For 12 crystals of space group Pmmm, Poisson's ratio, density, minimum optical phonon frequency and shear modulus were computed with LAMMPS 22 Jul 2025 at the EAM level and are collected below.

| crystal | Poisson's ratio | density (g/cm³) | min. optical phonon at Γ (cm⁻¹) | shear modulus (GPa) |
|---|---|---|---|---|
| Fe2CoPt | 0.3899 | 12.718 | 86.8 | 40 |
| Fe2CoPd | 0.3717 | 9.232 | 109.4 | 43 |
| FePd3 | 0.3699 | 11.119 | 90.7 | 55 |
| CoNi4PdPt2 | 0.3678 | 13.475 | 89.0 | 58 |
| Fe2CoNi | 0.3516 | 8.373 | 84.3 | 46 |
| CoAg3 | 0.3437 | 10.149 | 81.3 | 43 |
| Fe2Ni5Pd | 0.3295 | 9.106 | 125.2 | 58 |
| Fe3Ni8Pt | 0.3287 | 10.252 | 88.2 | 65 |
| CoCu3 | 0.3144 | 8.891 | 113.0 | 55 |
| Fe3CoNi8 | 0.3137 | 8.664 | 107.7 | 68 |
| Ta3W5 | 0.3057 | 18.367 | 75.7 | 117 |
| TaW2Mo | 0.2994 | 16.441 | 119.8 | 121 |

The data show a tendency for shear modulus to be lower where Poisson's ratio is higher. Compared with CoAg3, FePd3 has a higher Poisson's ratio (0.3699 versus 0.3437) and yet a higher shear modulus (55 GPa versus 43 GPa). We find the lowest Poisson's ratio for TaW2Mo, 0.2994, and the highest for Fe2CoPt, 0.3899. Replacing one element by its heavier group neighbour raises Poisson's ratio each time: Fe2CoNi 0.3516, Fe2CoPd 0.3717, Fe2CoPt 0.3899. The 3 crystals that contain platinum have a mean Poisson's ratio of 0.3621, the others 0.3333.